This table brings together 17 point defects in crystals that contain niobium and their maximum shift of a host atom, outward shift of the neighbours and density of states near the Fermi level. The numbers come from r2SCAN calculations run in the unnamed plane-wave code.

| crystal | crystal structure | defect | max. shift of a host atom (Å) | mean outward shift of neighbours (Å) | DOS within 0.4 eV of the Fermi level (states/eV per atom) |
|---|---|---|---|---|---|
| NbN | WC type | Nb vacancy, −0.5% biaxial strain in the (0001) plane, cell of 35 atoms | 0.162 | 0.1 | 0.177 |
| ScNbC2 | R-3m | C vacancy, −0.5% biaxial strain in the (0001) plane, cell of 27 atoms | 0.145 | 0.1 | 0.206 |
| NbVO4 | I4_1md | Nb-on-V antisite, cell of 36 atoms | 0.169 | 0.0 | 0.255 |
| ZrNb3C4 | R-3m | Nb vacancy (site 1 of 2), cell of 31 atoms | 0.078 | 0.1 | 0.283 |
| NbW2Mo2C5 | P3m1 | W vacancy (site 2 of 2), cell of 39 atoms | 0.136 | 0.1 | 0.297 |
| TiTaNbC3 | Cm | Ta-on-Ti antisite, +0.75% biaxial strain in the (10-10) plane, cell of 24 atoms | 0.021 | 0.0 | 0.310 |
| Ta5NbN3 | Cm | Nb-on-Ta antisite (site 3 of 3), cell of 27 atoms | 0.015 | 0.0 | 0.348 |
| NbMoN2 | Pmm2 | Nb-on-Mo antisite, cell of 32 atoms | 0.017 | 0.0 | 0.358 |
| HfNbW2C3 | R3m | W vacancy (6-fold site), cell of 27 atoms | 0.120 | 0.0 | 0.383 |
| Ta4Nb4CN3 | P3m1 | C-on-N antisite (site 3 of 3), cell of 48 atoms | 0.015 | 0.0 | 0.397 |
| NbW3 | P4/mmm | Nb-on-W antisite (next to 8 W), cell of 32 atoms | 0.019 | 0.0 | 0.407 |
| Nb4P3C | P3m1 | Nb vacancy (site 7 of 8), cell of 47 atoms | 0.225 | -0.2 | 0.415 |
| TiNb3C2N2 | P-6m2 | C vacancy, cell of 31 atoms | 0.081 | 0.0 | 0.440 |
| ScNbB2 | Pmn2_1 | Sc vacancy, cell of 31 atoms | 0.121 | 0.0 | 0.496 |
| Nb3Ru | P4/mmm | Nb vacancy (next to 4 Nb and 4 Ru), cell of 31 atoms | 0.061 | 0.0 | 0.717 |
| Nb2PtIrMo4 | Pm | Nb vacancy (site 1 of 2), cell of 31 atoms | 0.189 | -0.1 | 0.918 |
| TaNbRu6 | C2/m | Ru vacancy (next to 1 Nb, 8 Ru and 3 Ta), cell of 31 atoms | 0.094 | 0.0 | 1.005 |

For these crystals, the density of states near the Fermi level and the maximum shift of a host atom appear to vary independently of each other. On average, the maximum shift of a host atom is 0.036 Å for the 4 crystals that contain tantalum and 0.117 Å for the rest.